Listed below are 10 crystals that contain nickel together with their longitudinal speed of sound and bulk modulus. All values were calculated with LDA using CP2K.

| crystal | longitudinal speed of sound (km/s) | bulk modulus (GPa) |
|---|---|---|
| NiGe2 (fluorite) | 4.8 | 128 |
| Co2NiTe4 (spinel) | 4.5 | 106 |
| LaNi2Cu3 (Cmmm) | 5.0 | 144 |
| ZrNi3 (Cu3Au type) | 5.9 | 215 |
| NiSe (zinc blende) | 4.5 | 115 |
| NiO (R-3m) | 6.9 | 253 |
| Ni3Sn2Bi2 (Cm) | 3.9 | 110 |
| NiTe2 (Pa-3) | 4.3 | 97 |
| Ni2Sn (P6_3/mmc) | 4.9 | 188 |
| Ni3Ge (Cu3Au type) | 6.3 | 245 |

Among the listed crystals, the bulk modulus is highest for NiO, at 253 GPa, and lowest for NiTe2, at 97 GPa. In general, the bulk modulus is higher where the longitudinal speed of sound is higher. An exception is found for Co2NiTe4 and Ni3Sn2Bi2: the longitudinal speed of sound of Co2NiTe4 is higher (4.5 km/s against 3.9 km/s), yet its bulk modulus is lower (106 GPa against 110 GPa).